Calculated lattice parameter a and shear modulus of crystals of space group P-43m that contain arsenic

Take 6 crystals of space group P-43m that contain arsenic. Their lattice parameter a and shear modulus, as listed below, were obtained from PBE calculations in Quantum ESPRESSO.

```json
[
  {"crystal": "Al3BAs4", "a (Å)": 5.515, "shear modulus (GPa)": 48.86},
  {"crystal": "Al4AsP3", "a (Å)": 5.561, "shear modulus (GPa)": 45.28},
  {"crystal": "Al4As3P", "a (Å)": 5.671, "shear modulus (GPa)": 41.65},
  {"crystal": "Al4SbAs3", "a (Å)": 5.857, "shear modulus (GPa)": 36.73},
  {"crystal": "Al4Sb3As", "a (Å)": 6.101, "shear modulus (GPa)": 31.19},
  {"crystal": "In4AsP3", "a (Å)": 6.019, "shear modulus (GPa)": 29.58}
]
```

In the table, Al4Sb3As has the largest lattice parameter a. That value is 6.101 Å. At the other end sits Al3BAs4, with 5.515 Å. Put the shear modulus next to the lattice parameter a. Where the shear modulus is higher, the lattice parameter a is mostly smaller. Al4Sb3As and In4AsP3 break the pattern. The shear modulus of Al4Sb3As is higher: 31.19 GPa against 29.58 GPa. But its lattice parameter a is larger: 6.101 Å against 6.019 Å.